MACE was used with MACE-MPA-0 for all entries. The table holds maximum zone-centre phonon frequency without LO shift and volume per atom. It covers 10 crystals of four elements.

```
crystal,structure,"max. phonon at Γ, no LO shift (cm⁻¹)",volume per atom (Å³)
Ba6SiSnO10,I-42m,819.01,18.4
HfVGe2O8,C222,762.56,12.0
Si2SnPbC2,Imm2,705.46,18.3
HfTaWC3,Imm2,627.52,11.3
TaNb3V2C3,Cm,607.18,13.1
YScGaN3,Imm2,545.97,12.1
Ba2Au3Bi3O8,R32,399.05,17.8
Al3NiPtRh,Amm2,326.22,13.5
ZrCo5RuGe6,Cmm2,314.71,13.7
Li4Cu4As3P,Amm2,307.20,15.4
```

Sort the crystals by volume per atom. The maximum zone-centre phonon frequency without LO shift then shows no clear order. HfVGe2O8 and YScGaN3 have nearly the same volume per atom: 12.0 Å³ and 12.1 Å³. Their maximum zone-centre phonon frequency without LO shift differs clearly: 762.56 cm⁻¹ and 545.97 cm⁻¹. Consider the crystals that contain oxygen. There are 3 of them. On average their maximum zone-centre phonon frequency without LO shift is 660.21 cm⁻¹, against 490.61 cm⁻¹ for the others.